Survey of effective electron mass, minimum direct gap and mean nearest-neighbour distance across crystals that contain platinum

The 9 crystals that contain platinum considered here were each calculated with rev-vdW-DF2, using CP2K 2026.2, and their effective electron mass, minimum direct gap and mean nearest-neighbour distance are collected in the table.

```
crystal       structure  electron mass (mₑ)  minimum direct gap (eV)  mean nearest-neighbour distance (Å)
Cs2PtF6           P-3m1                3.53                      2.6                                 2.24
Ag2PtF6           P-3m1                1.25                      2.0                                 2.11
ZrPt2SnS8            P2                0.86                      1.2                                 2.44
PtSnS4             P3m1                0.54                      1.3                                 2.51
ZrPtSe2S2          P2/m                0.44                      0.6                                 2.51
HfPtSe2S2          P2/m                0.42                      0.7                                 2.50
ZrPtS4             P2/m                0.42                      0.8                                 2.46
PtSnS4            P-3m1                0.41                      1.3                                 2.51
ScPtSb     half-Heusler                0.15                      0.6                                 2.77
```

The data suggest an inverse tendency: where the effective electron mass is larger, the mean nearest-neighbour distance is usually smaller. One departure from the trend concerns PtSnS4 (P3m1) and ZrPtS4. With 0.54 mₑ against 0.42 mₑ, PtSnS4 (P3m1) has the larger effective electron mass, but its mean nearest-neighbour distance (2.51 Å) is larger than that of ZrPtS4 (2.46 Å). Taking separately the 6 crystals that contain sulfur, one finds a mean effective electron mass of 0.52 mₑ for them and of 1.64 mₑ for the rest. Of all entries, Cs2PtF6 has the largest effective electron mass and ScPtSb the smallest effective electron mass, at 3.53 mₑ and 0.15 mₑ respectively. It should be kept in mind that such calculations do not show whether every one of these crystals can be synthesised. Some are known only on paper.